We calculated the density and mean nearest-neighbour distance of 12 crystals that contain strontium using LDA as implemented in ABINIT. The table below collects the values.

```
crystal     structure  density (g/cm³)  mean nearest-neighbour distance (Å)
BaSrAl8          Cmmm            3.373                                2.778
SrF2         fluorite            4.604                                2.450
SrI2         fluorite            4.806                                3.371
Sr4TeO3         Pm-3m            4.914                                2.811
SrMoO4         I4_1/a            5.007                                1.892
BaSrZr2O6      P4/mmm            5.969                                2.222
Sr3CdO4         Pm-3m            5.979                                2.480
BaSrCu4O4       I-4m2            6.141                                1.940
BaSrHfTiO6       Pmm2            7.124                                2.090
SrRu2As2       I4/mmm            7.907                                2.574
SrHg        CsCl type            8.376                                3.335
Ba2SrHg3        P-3m1            8.507                                3.393
```

In this table, the mean nearest-neighbour distance and the density showed no clear relation to each other. The mean nearest-neighbour distance hardly separated SrI2 from Ba2SrHg3 (3.371 Å against 3.393 Å). The density did, at 4.806 g/cm³ against 8.507 g/cm³.